Here we compare 9 crystals of space group C222 that contain oxygen by their lattice parameter b, formation energy and lattice parameter a. Every value comes from a SevenNet-l3i5+D3(BJ) calculation in SevenNet.

| crystal | b (Å) | formation energy (eV/atom) | a (Å) |
|---|---|---|---|
| ZrGe3O8 | 9.613 | -1.9893 | 5.39 |
| Si2SnO6 | 9.535 | -2.2826 | 5.21 |
| Si2GeO6 | 9.046 | -2.3907 | 5.14 |
| Ti2GeO6 | 9.722 | -2.4926 | 5.66 |
| ZrHfSn2O8 | 10.653 | -2.5360 | 5.66 |
| ZrSi3O8 | 8.997 | -2.6596 | 5.15 |
| TiSi2O6 | 9.437 | -2.8384 | 5.15 |
| ZrHfTiSnO8 | 10.403 | -2.8841 | 5.59 |
| ZrHfTi2O8 | 10.157 | -3.2381 | 5.53 |

Where the lattice parameter b is larger, the lattice parameter a tends to be larger too. The trend does not hold for ZrHfTiSnO8 and Ti2GeO6. The lattice parameter b of ZrHfTiSnO8 (10.403 Å) exceeds that of Ti2GeO6 (9.722 Å), while the lattice parameter a of ZrHfTiSnO8 (5.59 Å) is smaller than the 5.66 Å of Ti2GeO6. Calculations like these say nothing about whether each crystal can be made, and some of the crystals are purely theoretical.